# Calculated maximum shift of a host atom and outward shift of the neighbours of point defects in crystals that contain tungsten

For 17 point defects in crystals that contain tungsten, the maximum shift of a host atom and outward shift of the neighbours were calculated with PBE+D3(BJ) using VASP 6.6.1, and the results are collected below.

| crystal | crystal structure | defect | max. shift of a host atom (Å) | mean outward shift of neighbours (Å) |
|---|---|---|---|---|
| WMo3Se2S6 | P3m1 | Mo vacancy (site 2 of 3), cell of 35 atoms | 0.18 | 0.0 |
| W2Mo2SeS7 | Cm | W vacancy (next to 4 S and 2 Se), cell of 23 atoms | 0.46 | 0.0 |
| W3MoTe2Se6 | P3m1 | Te-on-Se antisite (site 3 of 6), cell of 36 atoms | 0.08 | 0.1 |
| NbWTe2S2 | P3m1 | Te vacancy (next to 3 Nb), cell of 23 atoms | 0.30 | 0.1 |
| NbW2MoS8 | Pmm2 | Nb-on-W antisite (site 1 of 2), cell of 24 atoms | 0.06 | 0.0 |
| WMo3S8 | Imm2 | Mo vacancy (site 2 of 2), cell of 23 atoms | 0.05 | 0.0 |
| NbWS4 | P-6m2 | Nb-on-W antisite, cell of 24 atoms | 0.03 | 0.0 |
| W2SeS3 | R3m | W vacancy (next to 6 S), cell of 23 atoms | 0.09 | 0.0 |
| WMoSe2S2 | P-6m2 | W vacancy, cell of 23 atoms | 0.08 | 0.0 |
| W2Mo2Se7S | P3m1 | W-on-Mo antisite (site 2 of 2), cell of 36 atoms | 0.00 | 0.0 |
| W4Te3Se5 | P3m1 | Se-on-W antisite (site 4 of 4), cell of 36 atoms | 0.34 | 0.2 |
| W4SeS7 | Cm | W vacancy (site 4 of 4), cell of 23 atoms | 0.44 | 0.0 |
| W4TeSe7 | Pm | Te-on-Se antisite (site 7 of 7), cell of 24 atoms | 0.07 | 0.0 |
| VWSe4 | P-6m2 | V-on-W antisite, cell of 24 atoms | 0.05 | 0.0 |
| WMoSeS3 | P3m1 | Mo vacancy, cell of 23 atoms | 0.10 | -0.1 |
| WMoTe2S2 | P-6m2 | Te vacancy, −0.75% biaxial strain in the (0001) plane, cell of 23 atoms | 0.13 | -0.1 |
| WMoTeS3 | P3m1 | S vacancy (site 5 of 6), cell of 35 atoms | 0.08 | 0.0 |

The values of maximum shift of a host atom scatter without a clear dependence on outward shift of the neighbours. The maximum shift of a host atom is largest for the W vacancy in W2Mo2SeS7, at 0.46 Å, and smallest for the W-on-Mo antisite in W2Mo2Se7S, at 0.00 Å.